Maximum zone-centre phonon frequency without LO shift and volume per atom across crystals of space group P3m1

This table holds maximum zone-centre phonon frequency without LO shift and volume per atom for 13 crystals of space group P3m1. The values come from PBEsol calculations in VASP 6.6.1. The column for mean atomic mass is derived from the formula alone.

<table>
<tr><th>crystal</th><th>max. phonon at Γ, no LO shift (cm⁻¹)</th><th>volume per atom (Å³)</th><th>mean atomic mass (u)</th></tr>
<tr><td>MgCd2Te2Se</td><td>246</td><td>31.6</td><td>97.2</td></tr>
<tr><td>SiC5</td><td>1232</td><td>7.2</td><td>14.7</td></tr>
<tr><td>In2SbAs</td><td>203</td><td>31.4</td><td>106.6</td></tr>
<tr><td>Cd2PCl</td><td>298</td><td>27.2</td><td>72.8</td></tr>
<tr><td>AlGaTlP3</td><td>431</td><td>22.4</td><td>65.7</td></tr>
<tr><td>Cd4TeS3</td><td>290</td><td>27.0</td><td>84.2</td></tr>
<tr><td>Al2GaSbAs2</td><td>366</td><td>24.9</td><td>65.9</td></tr>
<tr><td>YAlP2</td><td>401</td><td>25.1</td><td>44.5</td></tr>
<tr><td>La2YScO6</td><td>593</td><td>14.0</td><td>50.8</td></tr>
<tr><td>Si3Ge5</td><td>474</td><td>21.6</td><td>55.9</td></tr>
<tr><td>MgCd5Se6</td><td>292</td><td>27.9</td><td>88.3</td></tr>
<tr><td>Mg5CdSe6</td><td>319</td><td>26.5</td><td>59.0</td></tr>
<tr><td>HgSiCS</td><td>647</td><td>15.7</td><td>68.2</td></tr>
</table>

Volume per atom and maximum zone-centre phonon frequency without LO shift mostly move in opposite directions here. Compare MgCd2Te2Se and In2SbAs: the volume per atom is 31.6 Å³ against 31.4 Å³, the maximum zone-centre phonon frequency without LO shift 246 cm⁻¹ against 203 cm⁻¹, so MgCd2Te2Se combines a larger volume per atom with a maximum zone-centre phonon frequency without LO shift that is higher. SiC5 has the highest maximum zone-centre phonon frequency without LO shift in the table (1232 cm⁻¹), and In2SbAs has the lowest (203 cm⁻¹).